For 7 sheets that contain vanadium I have put together the mean nearest-neighbour distance and net spin moment per atom below. None of these numbers are measured. They come from PBE+D3(BJ) calculations run in VASP 6.6.1.

| crystal | form | mean nearest-neighbour distance (Å) | net moment per atom (μB) |
|---|---|---|---|
| VBrClO | 3 layers | 2.1333 | 0.250 |
| VBrO | single layer | 2.1370 | 0.667 |
| VS2 | 3 layers | 2.3313 | 0.285 |
| VAsBr | turned 180°, As over V | 2.5071 | 0.247 |
| VPt3Se8 | single layer | 2.5140 | 0.084 |
| NbVAs2Br2 | 2 layers | 2.5332 | 0.208 |
| VTe2 | 2 layers | 2.6761 | 0.217 |

The net spin moment per atom is largest for VBrO (0.667 μB) and smallest for VPt3Se8 (0.084 μB). The mean nearest-neighbour distance and the net spin moment per atom mostly move in opposite directions here, with a larger mean nearest-neighbour distance usually meaning a smaller net spin moment per atom.

An example that does not fit is VTe2, whose mean nearest-neighbour distance of 2.6761 Å is larger than the 2.5140 Å of VPt3Se8, while its net spin moment per atom, at 0.217 μB, is larger than the 0.084 μB of VPt3Se8. VBrClO and VBrO have nearly the same mean nearest-neighbour distance (2.1333 Å and 2.1370 Å), but their net spin moment per atom differs clearly: 0.250 μB against 0.667 μB.